## Table of band gap and maximum atomic spin moment for sheets that contain chlorine

This table gives band gap and maximum atomic spin moment for 11 sheets that contain chlorine, all values calculated with rVV10 in VASP 6.6.1.

<table>
<tr><th>crystal</th><th>form</th><th>band gap (eV)</th><th>max. spin moment of an atom (μB)</th></tr>
<tr><td>FeClO</td><td>single layer</td><td>0.00</td><td>3.414</td></tr>
<tr><td>Cr3InCl4O4</td><td>2 layers</td><td>0.64</td><td>2.847</td></tr>
<tr><td>MnNiBr2Cl2</td><td>single layer</td><td>0.21</td><td>4.404</td></tr>
<tr><td>MnCrAl2Cl4O4</td><td>2 layers</td><td>0.17</td><td>3.724</td></tr>
<tr><td>CdNiCl4</td><td>2 layers</td><td>1.35</td><td>1.475</td></tr>
<tr><td>CoCl2</td><td>4 layers</td><td>0.49</td><td>2.515</td></tr>
<tr><td>TiGaCl6</td><td>2 layers</td><td>0.30</td><td>0.696</td></tr>
<tr><td>MnCl3</td><td>single layer</td><td>0.58</td><td>3.636</td></tr>
<tr><td>FeCl3</td><td>single layer</td><td>0.34</td><td>3.845</td></tr>
<tr><td>MnFeCl4</td><td>single layer</td><td>0.00</td><td>4.433</td></tr>
<tr><td>MnZnCl4</td><td>2 layers</td><td>1.67</td><td>4.436</td></tr>
</table>

No consistent connection between band gap and maximum atomic spin moment appears in the table. Crystals that contain iron, 3 in number, average a band gap of 0.11 eV, the others 0.68 eV.